The table below lists the minimum direct gap, electron affinity and ionisation energy of 6 single layers that contain sulfur. I calculated all values with revTPSS in VASP 6.6.1. All structures come from an earlier relaxation with PBE+D3(BJ).

| crystal | minimum direct gap (eV) | electron affinity (eV) | ionisation energy (eV) |
|---|---|---|---|
| SnS2 | 1.948 | 5.15 | 6.828 |
| WMoS4 | 1.807 | 4.03 | 5.836 |
| Bi2Sb2Te3S3 | 1.227 | 4.70 | 5.478 |
| ZrHfS4 | 1.172 | 5.29 | 6.436 |
| ZrSnS4 | 1.020 | 6.25 | 6.604 |
| Zr2Se3S | 0.548 | 5.29 | 5.760 |

I find the largest electron affinity for ZrSnS4, 6.25 eV, and the smallest for WMoS4, 4.03 eV. As a tendency, the minimum direct gap falls as the electron affinity rises in this table. SnS2 and WMoS4 go against this: with 5.15 eV against 4.03 eV, SnS2 has the larger electron affinity, while its minimum direct gap (1.948 eV) is larger than that of WMoS4 (1.807 eV). The 3 crystals that contain zirconium have a mean electron affinity of 5.61 eV, the others one of 4.63 eV.